**Bulk modulus, Young's modulus and lattice parameter a across crystals of space group Pm that contain platinum**

The table below lists the bulk modulus, Young's modulus and lattice parameter a of 15 crystals of space group Pm that contain platinum, all calculated with SevenNet-l3i5 in SevenNet.

```
crystal,bulk modulus (GPa),Young's modulus (GPa),a (Å)
NiPdPt4Ge3,162,54.9,6.51
Ni3PtSi2Sn2,132,88.3,6.06
PdPt3Ge4,129,70.8,5.83
Pd3PtGe4,115,66.9,5.83
PdPt3Si2Ge2,141,78.3,5.82
Pd3PtSiGe3,125,76.1,5.76
Pd2PtRuSi4,171,124.8,5.61
PdPt2RuSi4,159,109.4,5.58
Pd2PtIrSi4,164,105.0,5.58
NiPd2PtSi4,151,101.5,5.52
Ni3PtGe4,140,103.0,5.41
Ni3PtSiGe3,147,110.8,5.41
Ni3Pd2PtSi2,180,133.0,5.32
Al4CoNiPt2,169,136.1,5.19
NiCu8Ag6Pt,124,89.0,4.75
```

There is a rough inverse trend. A higher Young's modulus usually comes with a smaller lattice parameter a. This does not hold for Pd2PtRuSi4 and NiCu8Ag6Pt, though: the Young's modulus of Pd2PtRuSi4 is higher (124.8 GPa compared with 89.0 GPa), yet its lattice parameter a is larger than that of NiCu8Ag6Pt (5.61 Å compared with 4.75 Å). With Young's modulus values of 88.3 GPa and 89.0 GPa, Ni3PtSi2Sn2 and NiCu8Ag6Pt are almost level. Their lattice parameter a is not, at 6.06 Å for Ni3PtSi2Sn2 and 4.75 Å for NiCu8Ag6Pt.